Crystals of space group P4/mmm: elastic constant C33 and elastic constant C13

The elastic constant C33 and elastic constant C13 of 10 crystals of space group P4/mmm were obtained from PET-OMat-S calculations run in UPET, and the results are tabulated here.

| crystal | C33 (GPa) | C13 (GPa) |
|---|---|---|
| FePt | 331.21 | 181.6 |
| Ni9PtRu2 | 274.08 | 167.8 |
| Nb3AlRu2 | 213.26 | 148.1 |
| Al2NiRu | 296.81 | 114.4 |
| Fe2SnPbO6 | 218.24 | 114.0 |
| MnGa2Ir | 138.81 | 109.1 |
| Pd2SiGe | 104.05 | 82.7 |
| GaTlSeS | 50.06 | 33.3 |
| Mg4As2S | 135.52 | 24.1 |
| Mg6Zn2AlN | 96.55 | 10.9 |

The elastic constant C33 ranged from 50.06 GPa for GaTlSeS to 331.21 GPa for FePt. Where the elastic constant C13 was higher, the elastic constant C33 was usually higher too. One counterexample was Ni9PtRu2, whose elastic constant C13 of 167.8 GPa was higher than that of Al2NiRu, at 114.4 GPa. Its elastic constant C33, 274.08 GPa, was nevertheless lower than the 296.81 GPa found for Al2NiRu. Splitting the table into the 3 crystals that contain ruthenium and the rest gave mean elastic constants C33 of 261.38 GPa and 153.49 GPa.